Each row of the table is one of 10 point defects in crystals that contain selenium. The columns give the distance to the site's neighbours and change in volume per atom. These are results of r2SCAN+D3(BJ) calculations in VASP.

| crystal | crystal structure | defect | mean distance to neighbours (Å) | change in volume (%) |
|---|---|---|---|---|
| TaWSe2S2 | P3m1 | Cl-doped, cell of 24 atoms | 2.51 | -1.3 |
| Bi4Se3 | R-3m | Sb-doped, cell of 28 atoms | 2.94 | -0.5 |
| HfSe2 | CdI2 type | 5.56% In | 2.75 | 0.0 |
| Ga4Se3S | P3m1 | 12.5% Hg | 2.67 | 0.3 |
| Ga2SeS | R3m | Cl-doped, cell of 32 atoms | 2.64 | 0.5 |
| Sb2Se3 | Pnma | Cl-doped, cell of 40 atoms | 2.91 | 0.5 |
| Al2TeSe | P6_3mc | Sb-doped, cell of 32 atoms | 2.61 | 0.8 |
| TiMoSe4 | P-6m2 | Ta-doped, cell of 24 atoms | 2.57 | 1.0 |
| Mo2SeS3 | Imm2 | In-doped, cell of 24 atoms | 2.61 | 3.2 |
| W3MoSeS7 | P3m1 | 14.3% Sb | 2.88 | 3.3 |

The distance to the site's neighbours ranges from 2.51 Å for Cl-doped TaWSe2S2 to 2.94 Å for Sb-doped Bi4Se3. The change in volume per atom does not tell us much about the distance to the site's neighbours here.